# Net spin moments per atom of crystals that contain nickel

Here are 13 crystals that contain nickel. Their net spin moments per atom were calculated with LDA in FLEUR MaX-R8.1. The structures were relaxed with PBEsol beforehand. The mean atomic mass needs no calculation, just the formula.

| crystal | mean atomic mass (u) | net moment per atom (μB) |
|---|---|---|
| NiAu (R-3m) | 127.83 | 0.18 |
| NiPt (WC type) | 126.89 | 0.50 |
| Fe7NiPt8 (Cmmm) | 125.64 | 1.41 |
| Co5NiIr2 (C2/m) | 92.22 | 0.96 |
| CoNiPd2 (P3m1) | 82.62 | 0.78 |
| Fe6NiPt (P4/mmm) | 73.61 | 2.04 |
| Fe2NiPd (Pmm2) | 69.20 | 1.54 |
| CoNi (R-3m) | 58.81 | 1.09 |
| MnFe2Ni3 (P2/m) | 57.12 | 1.27 |
| Fe2Ni (antifluorite) | 56.79 | 2.06 |
| BaSrNiWO6 (F-43m) | 56.35 | 0.20 |
| TiCo2Ni (P4/mmm) | 56.11 | 0.26 |
| Al5CoNi4 (Cmmm) | 42.86 | 0.00 |

The net spin moment per atom says little about the mean atomic mass here. The largest net spin moment per atom belongs to Fe2Ni (2.06 μB) and the smallest to Al5CoNi4 (0.00 μB).